Density and mean nearest-neighbour distance across crystals of space group P-4m2

The numbers below are calculated, not measured. They give density and mean nearest-neighbour distance for 13 crystals of space group P-4m2, from PBEsol runs in Quantum ESPRESSO. The mean atomic mass column comes straight from the formula, not from the calculations.

| crystal | mean atomic mass (u) | density (g/cm³) | mean nearest-neighbour distance (Å) |
|---|---|---|---|
| Mn2SeO | 51.2 | 5.417 | 2.081 |
| Y3GaN4 | 49.1 | 5.077 | 2.162 |
| ZrSnC2 | 58.5 | 6.014 | 2.184 |
| BiSbO4 | 65.8 | 8.572 | 2.185 |
| ScGaCdC2 | 50.2 | 5.476 | 2.313 |
| V2Co2SiGe | 53.4 | 6.742 | 2.334 |
| BeCdSe2 | 69.8 | 5.268 | 2.356 |
| ZnBeTe2 | 82.4 | 5.491 | 2.495 |
| NbVFe2Sb2 | 83.2 | 8.437 | 2.512 |
| Ge3Pb | 106.3 | 6.544 | 2.555 |
| In4As3P | 89.4 | 5.393 | 2.607 |
| Hg4TeSeS2 | 134.1 | 7.811 | 2.611 |
| Hg6Te5S | 156.1 | 7.835 | 2.766 |

Crystals with a larger mean nearest-neighbour distance mostly have a higher mean atomic mass as well. It's a tendency, not a rule. It doesn't hold for every pair. ScGaCdC2 has a mean nearest-neighbour distance of 2.313 Å and ZrSnC2 one of 2.184 Å. Still, the mean atomic mass of ScGaCdC2 (50.2 u) is lower than that of ZrSnC2 (58.5 u). Another case is V2Co2SiGe against BiSbO4. With 2.334 Å against 2.185 Å, V2Co2SiGe has the larger mean nearest-neighbour distance. Even so, its mean atomic mass is lower: 53.4 u for V2Co2SiGe and 65.8 u for BiSbO4. The mean nearest-neighbour distance ranges from 2.081 Å for Mn2SeO to 2.766 Å for Hg6Te5S. A similar mean nearest-neighbour distance doesn't mean a similar mean atomic mass. In4As3P has 2.607 Å and Hg4TeSeS2 has 2.611 Å, yet their mean atomic masses are 89.4 u and 134.1 u.